# Crystals that contain oxygen and their calculated band gap, density and mean nearest-neighbour distance

This table covers 17 crystals that contain oxygen. For each crystal it gives the band gap, density and mean nearest-neighbour distance. The values come from calculations with PBEsol, run in SIESTA.

| crystal | structure | band gap (eV) | density (g/cm³) | mean nearest-neighbour distance (Å) |
|---|---|---|---|---|
| CsSO2F | Pnma | 4.204 | 3.4 | 1.8773 |
| Al4CO4 | Cmc2_1 | 3.796 | 2.7 | 1.8177 |
| MgTiO3 | R-3 | 3.621 | 3.9 | 1.9038 |
| NbAlO4 | C2/m | 3.441 | 4.3 | 1.8665 |
| Zr3Si2O10 | C2/m | 2.688 | 4.7 | 1.8231 |
| NaNbO3 | R3m | 2.008 | 4.4 | 2.0436 |
| Ba4CaO5 | I4/mmm | 1.965 | 5.7 | 2.5330 |
| Mg2ZnO3 | P-6m2 | 1.882 | 4.0 | 2.0200 |
| WSnO5 | Cc | 1.544 | 7.5 | 1.8871 |
| MnZn5O6 | P3m1 | 0.000 | 5.5 | 1.9762 |
| Ag3IO | Pm-3m | 0.000 | 8.1 | 2.4713 |
| RbKW2O6 | Fm-3m | 0.000 | 8.0 | 2.1341 |
| GaTlSeO | Pmm2 | 0.000 | 6.8 | 2.2186 |
| PtO | P4_2/mmc | 0.000 | 13.8 | 2.0372 |
| Sc2CO | P-6m2 | 0.000 | 3.6 | 2.1776 |
| BaCoSeO | Cmcm | 0.000 | 6.1 | 2.2742 |
| Rb2Sn2O5 | P4/mmm | 0.000 | 5.5 | 2.2325 |

The mean nearest-neighbour distance ranges from 1.8177 Å for Al4CO4 to 2.5330 Å for Ba4CaO5. The table shows a tendency. The mean nearest-neighbour distance mostly falls as the band gap grows. Ba4CaO5 and MnZn5O6 form an exception. Ba4CaO5 has the larger band gap of the two, with 1.965 eV against 0.000 eV. Its mean nearest-neighbour distance, however, is larger, with 2.5330 Å against 1.9762 Å. The band gaps from PBEsol tend to be smaller than measured ones.